This table contains 14 crystals of space group Pm. Their volume per atom and density were not taken from experiment but calculated with r2SCAN in the unnamed code. No calculation is required for the mean atomic mass, which is fixed by the formula.

| crystal | volume per atom (Å³) | density (g/cm³) | mean atomic mass (u) |
|---|---|---|---|
| Ag5AuSn2 | 18.8 | 10.727 | 121.72 |
| Pt7IrSi6Ge2 | 15.3 | 12.720 | 116.97 |
| Cd3Ni2AgPtSn3 | 19.2 | 9.609 | 111.37 |
| AlIn5Sb4AsN | 29.1 | 5.588 | 98.09 |
| TaNbMo2As8 | 17.6 | 8.393 | 88.76 |
| Y2Au2SO3 | 18.2 | 7.418 | 81.48 |
| ZrHfCN | 12.3 | 9.971 | 73.93 |
| Ti4CoPt3Si8 | 15.1 | 7.275 | 66.27 |
| CaCdBi4O12 | 14.3 | 7.639 | 65.58 |
| HfTi2NiSi4 | 15.2 | 6.081 | 55.66 |
| CoNi3Si2Ge2 | 12.5 | 7.271 | 54.56 |
| HfTi7Si8 | 15.0 | 5.096 | 46.14 |
| Si3GeSnC3 | 14.3 | 4.521 | 38.95 |
| Mg2SiSnN4 | 12.4 | 4.226 | 31.43 |

For most crystals in the table, a larger volume per atom is accompanied by a higher mean atomic mass. Against this tendency, the mean atomic mass of HfTi7Si8 (46.14 u) is lower than that of ZrHfCN (73.93 u), even though the volume per atom of HfTi7Si8 (15.0 Å³) is larger than that of ZrHfCN (12.3 Å³).